**Table of defect formation energy and density of states near the Fermi level for point defects in crystals that contain hafnium**

In GPAW, we ran PBE calculations on 9 point defects in crystals that contain hafnium. The table holds the resulting defect formation energy and density of states near the Fermi level.

\begin{tabular}{lrrrr}
\hline
crystal & crystal structure & defect & defect formation energy (eV) & DOS within 0.4 eV of the Fermi level (states/eV per atom) \\
\hline
ZrHf4C5 & R-3m & Zr-on-Hf antisite (site 2 of 2), cell of 30 atoms & 0.10 & 0.15 \\
ZrHfC2 & R-3m & Hf-on-Zr antisite, cell of 28 atoms & -0.08 & 0.15 \\
Hf3WC4 & R-3m & W vacancy, cell of 31 atoms & 4.40 & 0.24 \\
HfTa2C3 & P-3m1 & Ta vacancy, cell of 23 atoms & 5.46 & 0.25 \\
ZrHfCN & R3m & Hf interstitial, cell of 29 atoms & 11.37 & 0.28 \\
HfTi6N7 & C2/m & Ti vacancy (site 2 of 3), cell of 27 atoms & 3.10 & 0.35 \\
HfTiN2 & P4/mmm & Ti vacancy, cell of 31 atoms & 2.27 & 0.40 \\
Hf5Ga3 & P6\_3/mcm & Hf-on-Ga antisite, cell of 32 atoms & 3.00 & 0.78 \\
Hf & fcc & C interstitial, cell of 28 atoms & -1.95 & 1.34 \\
\hline
\end{tabular}

With 11.37 eV, the defect formation energy of the Hf interstitial in ZrHfCN is the highest in this table. The defect formation energy of the C interstitial in Hf, -1.95 eV, is the lowest. The defect formation energy does not follow the density of states near the Fermi level in any clear way here.

All defects here carry no charge. Their energies refer to atoms exchanged with the pure elements.